The table below lists the volume per atom, formation energy and density of 15 crystals of four elements, all calculated with PBEsol in VASP 6.6.1. Calculations like these don't tell us whether all of these crystals can actually be made, and some of them exist only on paper.

```
crystal             volume per atom (Å³)  formation energy (eV/atom)  density (g/cm³)
Au2SnCO (Amm2)                     15.83                      0.3749             11.3
ZrSi3Ge2C2 (Pm)                    15.97                      0.1014              4.5
AlGa3SbAs3 (Pm)                    24.18                     -0.2679              5.0
LiGaCuAu (F-43m)                   13.78                     -0.2995             10.2
Ti2TaNbSi8 (Cm)                    14.25                     -0.5535              5.8
YAg2PS4 (C2/m)                     18.38                     -0.6439              5.2
ScTaSbP (P-6m2)                    19.24                     -0.8392              8.2
CsRbGe2Cl6 (Pm)                    31.66                     -1.3639              3.0
Mg2GeSe2O2 (Cm)                    19.97                     -1.4580              3.7
Sr6GeSnO2 (P4/mmm)                 25.82                     -1.5286              4.8
ZrPbBi2O6 (Pmm2)                   17.16                     -1.7197              7.9
Ca4AsPO (I4mm)                     21.71                     -1.7451              3.1
VGaPb2O6 (Pmm2)                    13.12                     -1.8275              8.0
SrSc2PbO6 (P4/mmm)                 13.68                     -2.4371              5.8
Zr2TiPb3O9 (Cmmm)                  13.58                     -2.4933              8.1
```

The largest volume per atom belongs to CsRbGe2Cl6 and the smallest volume per atom to VGaPb2O6, with 31.66 Å³ and 13.12 Å³ respectively. On the whole, the density and the volume per atom run against each other: where the density is higher, the volume per atom tends to be smaller. Compare ScTaSbP with Ti2TaNbSi8: the density is higher for ScTaSbP (8.2 g/cm³ against 5.8 g/cm³), while the volume per atom is larger (19.24 Å³ against 14.25 Å³). ScTaSbP is the denser of the two even though it has the larger volume per atom. The reason is that its atoms are heavier on average, at 95 u against 50 u for Ti2TaNbSi8. Of all the crystals, 4 contain germanium. Their mean volume per atom is 23.36 Å³, against 16.81 Å³ for the remaining ones.